**Point defects in crystals that contain lead and their density of states near the Fermi level, distance to the site's neighbours and change in volume per atom**

Below, 11 point defects in crystals that contain lead are listed together with their density of states near the Fermi level, distance to the site's neighbours and change in volume per atom. All values were obtained from calculations with PBE in VASP.

| crystal | crystal structure | defect | DOS within 0.4 eV of the Fermi level (states/eV per atom) | mean distance to neighbours (Å) | change in volume (%) |
|---|---|---|---|---|---|
| Mg6SnPbO2 | Fm-3m | S-doped, cell of 30 atoms | 0.16 | 2.46 | 5.5 |
| SiGePbC | P3m1 | 25% Sb | 0.28 | 2.59 | 4.6 |
| CdPbTe2 | R-3m | 14.3% Bi | 0.17 | 3.16 | 1.4 |
| InPbTe2 | R-3m | 12.5% Cl | 0.43 | 3.25 | 0.8 |
| SrNb2PbO6 | P4/mmm | N-doped, cell of 30 atoms | 0.27 | 2.05 | 0.0 |
| SrRu2PbO6 | Imm2 | 4.17% N | 0.50 | 1.81 | -0.1 |
| SiSn2Pb | Pmm2 | 25% In | 0.26 | 2.91 | -0.4 |
| Li4GaAu2Pb | R3m | In-doped, cell of 32 atoms | 0.29 | 3.01 | -1.1 |
| TaPbSe2 | P-6m2 | 25% W | 0.27 | 2.57 | -1.2 |
| Ag5Pb2O6 | P-31m | Sn-doped, cell of 26 atoms | 0.13 | 2.14 | -1.8 |
| SiGe2Pb | R3m | 25% Ga | 0.18 | 2.49 | -5.0 |

With 3.25 Å, the distance to the site's neighbours of InPbTe2 with 12.5% Cl is the largest in the table. That of SrRu2PbO6 with 4.17% N, 1.81 Å, is the smallest. The distance to the site's neighbours and the change in volume per atom vary largely independently of each other in the table.

Nearly equal distance to the site's neighbours (2.46 Å for S-doped Mg6SnPbO2, 2.49 Å for SiGe2Pb with 25% Ga) does not imply similar change in volume per atom here, as the values of 5.5 % and -5.0 % show. A mean distance to the site's neighbours of 2.12 Å is found for the 4 crystals that contain oxygen. The others average 2.85 Å.